**Computed electron affinity and ionisation energy of films that contain nitrogen**

Below are calculated electron affinity and ionisation energy for 8 films that contain nitrogen. The calculations used LDA and ran in CP2K. A separate method, PBEsol, was used earlier to relax the crystal structures.

```
crystal           crystal structure    film  electron affinity (eV)  ionisation energy (eV)
YN(110)                   rock salt   3.4 Å                     2.2                   3.020
AlGa4P2N3(11-20)                R3m   5.1 Å                     4.5                   5.358
GaAlN2(11-20)                  R-3m   7.3 Å                     4.7                   4.783
Al2In2AsN3(010)                  Cm   5.3 Å                     4.8                   5.268
In2AsN(11-20)                   R3m   5.8 Å                     4.8                   4.984
In5AsP2N2(100)                I-4m2   5.9 Å                     4.9                   4.971
Mg2SiSnN4(100)                  I-4   9.4 Å                     5.4                   5.583
Zn2GaPN4(100)                   I-4  11.1 Å                     5.7                   6.537
```

At the top for ionisation energy stands Zn2GaPN4(100), with 6.537 eV. At the bottom stands YN(110), with 3.020 eV. Sort the crystals by electron affinity, and the ionisation energy mostly climbs along with it. The tendency does not hold for In5AsP2N2(100) and AlGa4P2N3(11-20). With 4.9 eV against 4.5 eV, In5AsP2N2(100) has the larger electron affinity, but with 4.971 eV against 5.358 eV, its ionisation energy is lower. The 3 crystals that contain phosphorus have a mean ionisation energy of 5.622 eV. The others average 4.728 eV.